**Calculated band gap and effective electron mass for crystals that contain oxygen**

vdW-DF-cx calculations in SIESTA gave the band gap and effective electron mass listed here for 10 crystals that contain oxygen. Relaxation of the structures had been done with PBE, ahead of the calculations listed here. The mean atomic mass needed no calculation beyond the formula.

| crystal | structure | band gap (eV) | electron mass (mₑ) | mean atomic mass (u) |
|---|---|---|---|---|
| ScInO3 | R32 | 2.688 | 0.3 | 41.55 |
| BaCaHf2O6 | P4/mmm | 3.524 | 0.5 | 63.04 |
| YGaIn2O6 | R3 | 1.927 | 0.3 | 48.43 |
| Ba3Nb2ZnO9 | P-3m1 | 2.796 | 0.9 | 53.81 |
| CaSc2Si2O8 | P-3c1 | 4.750 | 0.5 | 24.17 |
| ZnGaTlO4 | R3m | 0.338 | 0.1 | 57.64 |
| HfTiPb2O6 | P4/mmm | 1.695 | 0.8 | 73.68 |
| Sr4Zr2SnPbO12 | P4/m | 1.624 | 0.4 | 52.54 |
| ZnCdSn2O6 | R3 | 0.995 | 0.2 | 51.12 |
| ZrHfCd2O6 | I4/m | 1.161 | 0.3 | 59.05 |

In most pairs of crystals, the one with the larger effective electron mass also had the larger band gap. Ba3Nb2ZnO9 and CaSc2Si2O8 did not fit the tendency. Ba3Nb2ZnO9 had the larger effective electron mass, 0.9 mₑ against 0.5 mₑ, and still the smaller band gap, 2.796 eV against 4.750 eV. Of the crystals listed, Ba3Nb2ZnO9 had the largest effective electron mass, 0.9 mₑ, and ZnGaTlO4 the smallest effective electron mass, 0.1 mₑ.